**The distance to the site's neighbours and change in volume per atom of cadmium-doped crystals, calculated**

This table holds distance to the site's neighbours and change in volume per atom of 9 cadmium-doped crystals, all worked out by calculation in VASP with r2SCAN.

| crystal | crystal structure | defect | mean distance to neighbours (Å) | change in volume (%) |
|---|---|---|---|---|
| Si | diamond | Cd-doped, cell of 54 atoms | 2.52 | 0.884 |
| Al2GaSb3 | P3m1 | Cd-doped, cell of 24 atoms | 2.77 | 1.069 |
| KNa4Cl5 | R-3m | Cd-doped, cell of 30 atoms | 2.96 | 1.927 |
| ZnS | zinc blende | Cd-doped, cell of 32 atoms | 2.51 | 1.852 |
| YAlO3 | Imma | Cd-doped, cell of 40 atoms | 2.35 | 0.082 |
| LaIn5Rh | P4/mmm | Cd-doped, cell of 28 atoms | 3.31 | -0.322 |
| Al6Sb3AsP2 | Pmm2 | Cd-doped, cell of 48 atoms | 2.75 | 0.509 |
| AlIn3O6 | R3 | Cd-doped, cell of 40 atoms | 2.30 | 0.461 |
| SiC | P6_3mc | Cd-doped, cell of 32 atoms | 2.17 | 3.106 |

In this set, the change in volume per atom does not follow the distance to the site's neighbours in any clear way. Among the crystals, the 4 that contain aluminium average 0.530 % in change in volume per atom. The others average 1.489 %.